We report the outward shift of the neighbours and defect formation energy of 11 point defects in crystals that contain aluminium, calculated at the MACE-MPA-0 level with MACE.

\begin{tabular}{lrrrr}
\hline
crystal & crystal structure & defect & mean outward shift of neighbours (Å) & defect formation energy (eV) \\
\hline
Al5GaAs6 & P3m1 & Ga vacancy, cell of 47 atoms & -0.3 & 2.96 \\
Al4CoCu2Ir & Cmm2 & Co-on-Al antisite (site 2 of 3), cell of 32 atoms & 0.0 & 1.78 \\
AlGa5As5P & Pm & Al-on-Ga antisite (site 2 of 5), cell of 24 atoms & 0.0 & -0.29 \\
Al3CoCu2 & P4/mmm & Co-on-Al antisite (next to 6 Al and 8 Cu), cell of 24 atoms & 0.0 & 0.14 \\
TiNbAl5Cu & P4/mmm & Cu vacancy, cell of 31 atoms & 0.0 & 1.35 \\
AlGa3P4 & P3m1 & Al-on-Ga antisite (site 3 of 3), cell of 32 atoms & 0.0 & -0.39 \\
Al4Ga4AsP7 & P3m1 & Ga-on-Al antisite (site 1 of 4), cell of 48 atoms & 0.0 & 0.40 \\
ZrVAl6 & P4/mmm & Al-on-V antisite, cell of 32 atoms & 0.0 & 0.75 \\
TiTa2NbAl12 & Pmmm & Al-on-Ta antisite, cell of 32 atoms & 0.0 & 2.07 \\
GaAlN2 & P-4m2 & Ga-on-Al antisite, cell of 32 atoms & 0.1 & 1.85 \\
Al3Rh2Ir & Cmmm & Rh-on-Al antisite (next to 2 Ir and 6 Rh), cell of 24 atoms & 0.1 & 2.88 \\
\hline
\end{tabular}

In this set, the defect formation energy spans −0.39 eV (the Al-on-Ga antisite in AlGa3P4) to 2.96 eV (the Ga vacancy in Al5GaAs6). In this table, the defect formation energy and the outward shift of the neighbours show no clear relation. The mean defect formation energy comes to −0.09 eV across the 3 crystals that contain phosphorus, and to 1.72 eV across the others. Energies are given for neutral defects, where atoms are exchanged with the pure elements.